Values of volume per atom and density across crystals of space group P6_3/mmc

The table lists the volume per atom and density of 8 crystals of space group P6_3/mmc, calculated with PBEsol in GPAW.

| crystal | volume per atom (Å³) | density (g/cm³) |
|---|---|---|
| In2Pt3 | 18.495 | 14.63 |
| NiPdGe | 13.259 | 9.93 |
| BiF3 | 12.786 | 8.64 |
| ScHfSi | 17.997 | 7.74 |
| Be2Ru | 9.416 | 7.00 |
| Zn3Al | 14.757 | 6.28 |
| GaInSe3 | 24.690 | 5.67 |
| Al | 16.284 | 2.75 |

No consistent trend connects the volume per atom with the density here. In g/cm³, density is 1.6605 times the ratio of mean atomic mass, in u, to volume per atom, in Å³.